Calculations with PET-OMAD-S in UPET yielded the defect formation energy and maximum shift of a host atom of 8 tellurium interstitials, which are listed below.

```
crystal     crystal structure                                                                     defect  defect formation energy (eV)  max. shift of a host atom (Å)
ZnHg2Te2Se               Imm2                                          Te interstitial, cell of 31 atoms                           1.1                            2.9
PtTe                     R-3m  Te interstitial, +1% biaxial strain in the (0001) plane, cell of 29 atoms                           0.9                            2.2
Cd6TeSe2S3                 Cm                                          Te interstitial, cell of 37 atoms                           1.9                            1.6
ZnCdHgTe3                Imm2                                          Te interstitial, cell of 31 atoms                           1.6                            1.5
Cd2TeS                  P-4m2                                          Te interstitial, cell of 33 atoms                           1.4                            1.4
CdHg3Te4                 Pmm2                                          Te interstitial, cell of 33 atoms                           1.2                            1.4
LaYSb2Te2                P4mm                                          Te interstitial, cell of 25 atoms                           3.1                            1.3
SnPb4TeS4                  Cm                                          Te interstitial, cell of 31 atoms                           2.3                            0.9
```

In general, a larger maximum shift of a host atom is accompanied by a lower defect formation energy. Not all crystals follow this pattern. The maximum shift of a host atom is larger for the Te interstitial in Cd6TeSe2S3 (1.6 Å) than for the Te interstitial in CdHg3Te4 (1.4 Å), whereas the defect formation energy of the Te interstitial in Cd6TeSe2S3 (1.9 eV) is higher than that of the Te interstitial in CdHg3Te4 (1.2 eV). Among the crystals considered, the Te interstitial in ZnHg2Te2Se has the largest maximum shift of a host atom (2.9 Å) and the Te interstitial in SnPb4TeS4 the smallest (0.9 Å). The 3 crystals that contain sulfur have a mean maximum shift of a host atom of 1.3 Å, compared with 1.9 Å for the remainder.

Each defect is taken to be neutral, and the energies refer to atoms added or removed by exchange with the pure elements.